## Crystals that contain oxygen: band gap, mean nearest-neighbour distance and elastic constant C13

The calculations used HSE06 as implemented in VASP. They were carried out for 9 crystals that contain oxygen. The table gives the resulting band gap, mean nearest-neighbour distance and elastic constant C13. The mean atomic mass was taken from the formula. The calculations do not affect it.

| crystal | structure | band gap (eV) | mean nearest-neighbour distance (Å) | C13 (GPa) | mean atomic mass (u) |
|---|---|---|---|---|---|
| Ba2HfTiO6 | P4mm | 4.07 | 2.13 | 87.0 | 60 |
| Ba2TiSnO6 | P4mm | 4.18 | 2.13 | 87.8 | 54 |
| Y2CuAgO4 | P-6m2 | 3.44 | 2.03 | 79.1 | 52 |
| Ga2CuAgO4 | P-6m2 | 1.71 | 1.96 | 87.3 | 47 |
| Al2CuAgO4 | P-6m2 | 2.45 | 1.92 | 74.8 | 36 |
| CuScO2 | R-3m | 3.66 | 1.91 | 97.4 | 35 |
| Al4CN2O | I-42m | 3.03 | 1.91 | 144.2 | 20 |
| ZrHfSiGeO8 | I-4m2 | 6.72 | 1.75 | 152.9 | 42 |
| Hf2SiGeO8 | I-4m2 | 6.97 | 1.75 | 154.2 | 49 |

Sorted by elastic constant C13, the table starts with Al2CuAgO4 at 74.8 GPa. It ends with Hf2SiGeO8 at 154.2 GPa. Where the elastic constant C13 is higher, the mean nearest-neighbour distance is mostly smaller. Ba2TiSnO6 does not fit this pattern when set beside Al2CuAgO4. Its elastic constant C13 is higher, 87.8 GPa against 74.8 GPa. Its mean nearest-neighbour distance is larger, 2.13 Å against 1.92 Å. Taken together, the 4 crystals that contain copper average 84.7 GPa in elastic constant C13. The remaining crystals average 125.2 GPa.